## Results for crystals of three elements: minimum direct gaps

Here we have 8 crystals of three elements. Their minimum direct gaps were computed with HSEsol, using VASP 6.6.1. Before these calculations, the crystal structures were relaxed with a different method, PBE+D3(BJ). The formula alone gives the mean atomic mass, so that column does not depend on the calculations.

```json
[
  {"crystal": "Sn3PbO4 (Amm2)", "mean atomic mass (u)": 78.4, "minimum direct gap (eV)": 2.3},
  {"crystal": "WMoO4 (P-6m2)", "mean atomic mass (u)": 57.3, "minimum direct gap (eV)": 2.1},
  {"crystal": "ZrHfS4 (P2/m)", "mean atomic mass (u)": 66.3, "minimum direct gap (eV)": 1.6},
  {"crystal": "CuAgI2 (P2_1/m)", "mean atomic mass (u)": 106.3, "minimum direct gap (eV)": 2.2},
  {"crystal": "B4AsN3 (P-6m2)", "mean atomic mass (u)": 20.0, "minimum direct gap (eV)": 0.4},
  {"crystal": "HfSeS (P2_1/m)", "mean atomic mass (u)": 96.5, "minimum direct gap (eV)": 1.3},
  {"crystal": "GaInSe2 (P6_3mc)", "mean atomic mass (u)": 85.6, "minimum direct gap (eV)": 1.1},
  {"crystal": "ZrSnS4 (P-3m1)", "mean atomic mass (u)": 56.4, "minimum direct gap (eV)": 2.3}
]
```

Knowing the mean atomic mass of a crystal here tells you little about its minimum direct gap.